The following values of the minimum optical phonon frequency, maximum zone-centre phonon frequency without LO shift, elastic constant C11 and elastic constant C12 refer to 9 crystals that contain cadmium and were obtained from PET-OMAD-S calculations performed with UPET.

| crystal | structure | min. optical phonon at Γ (cm⁻¹) | max. phonon at Γ, no LO shift (cm⁻¹) | C11 (GPa) | C12 (GPa) |
|---|---|---|---|---|---|
| Be3CdSe3S | R3m | 81.4 | 531 | 122.11 | 46 |
| Be2Cd2HgTe5 | R3m | 16.9 | 480 | 65.29 | 30 |
| Zn3CdSe3S | R3m | 56.3 | 280 | 101.37 | 45 |
| Cd6TeSe2S3 | P31m | 34.4 | 264 | 73.17 | 45 |
| CdPt | WC type | 86.1 | 192 | 196.87 | 117 |
| Cd5TeSe4 | I-4m2 | 29.4 | 190 | 73.44 | 31 |
| ZnCd4HgTe4Se2 | P3m1 | 16.2 | 189 | 67.70 | 34 |
| HgCdSe2 | P3m1 | 23.7 | 180 | 69.40 | 45 |
| YCdPb | half-Heusler | 97.5 | 148 | 39.35 | 45 |

Taken as a whole, the data suggest that a higher minimum optical phonon frequency is usually accompanied by a higher elastic constant C12. The tendency does not hold for YCdPb and Be3CdSe3S. With a minimum optical phonon frequency of 97.5 cm⁻¹, YCdPb exceeds Be3CdSe3S (81.4 cm⁻¹) in this respect, but its elastic constant C12 of 45 GPa is lower than that of Be3CdSe3S, which is 46 GPa.

The 4 crystals that contain tellurium have a mean elastic constant C12 of 35 GPa, against 60 GPa for the remaining entries. At the upper end of the elastic constant C12 values stands CdPt, with 117 GPa. At the lower end stands Be2Cd2HgTe5, with 30 GPa.